### A table of maximum zone-centre phonon frequency without LO shift, band gap, volume per atom and minimum optical phonon frequency for crystals that contain chlorine

All the values in the table below come from calculations, not measurements: PBE in VASP was used to work out the maximum zone-centre phonon frequency without LO shift, band gap, volume per atom and minimum optical phonon frequency of 16 crystals that contain chlorine.

\begin{tabular}{lrrrrr}
\hline
crystal & structure & max. phonon at Γ, no LO shift (cm⁻¹) & band gap (eV) & volume per atom (Å³) & min. optical phonon at Γ (cm⁻¹) \\
\hline
Ni2PCl & P-4m2 & 470.74 & 0.00 & 15.921 & 113.8 \\
Ti2NCl & P-6m2 & 443.08 & 0.00 & 12.518 & 200.8 \\
GaCuAsCl & I2\_12\_12\_1 & 290.94 & 0.22 & 23.217 & -32.5 \\
YH2Cl & P6/mmm & 1291.67 & 0.31 & 16.938 & 24.4 \\
Pb2SbCl & P3m1 & 125.73 & 0.43 & 37.740 & 38.2 \\
CdHgPCl & Pmm2 & 361.82 & 0.90 & 29.529 & 51.2 \\
LiGaAsCl & I2\_12\_12\_1 & 315.99 & 1.19 & 23.606 & 50.2 \\
KCdCl3 & cubic perovskite & 232.57 & 1.79 & 29.049 & -31.9 \\
Na3CuCl4 & P-43m & 207.15 & 1.79 & 27.284 & 56.6 \\
CsGeI2Cl & Pmmm & 136.74 & 1.83 & 39.189 & -165.6 \\
NaTlCl2 & R-3m & 161.33 & 3.24 & 28.483 & 52.8 \\
CsLaCl4 & R-3m & 233.47 & 4.02 & 34.706 & 40.7 \\
RbLaCl4 & R-3m & 232.26 & 4.04 & 32.555 & 47.3 \\
RbCl & P6\_3/mmc & 119.93 & 4.52 & 46.075 & 42.3 \\
KNa2Cl3 & Immm & 199.87 & 4.86 & 26.251 & 61.8 \\
LiH2ClO & Cmcm & 3385.07 & 5.41 & 11.411 & 90.5 \\
\hline
\end{tabular}

The volume per atom ranges from 11.411 Å³ for LiH2ClO up to 46.075 Å³ for RbCl. Broadly speaking, where the volume per atom is larger, the maximum zone-centre phonon frequency without LO shift is lower.

Not every pair follows this. The maximum zone-centre phonon frequency without LO shift of CdHgPCl (361.82 cm⁻¹) is higher than that of KNa2Cl3 (199.87 cm⁻¹), even though CdHgPCl has a larger volume per atom, 29.529 Å³ against 26.251 Å³. CsLaCl4 and NaTlCl2 form another exception: CsLaCl4 has the larger volume per atom (34.706 Å³ against 28.483 Å³), yet its maximum zone-centre phonon frequency without LO shift of 233.47 cm⁻¹ is higher than that of NaTlCl2, which is 161.33 cm⁻¹. In the table of phonon frequencies, a negative value stands for an imaginary frequency. An imaginary frequency tells us that the structure is not stable in this form.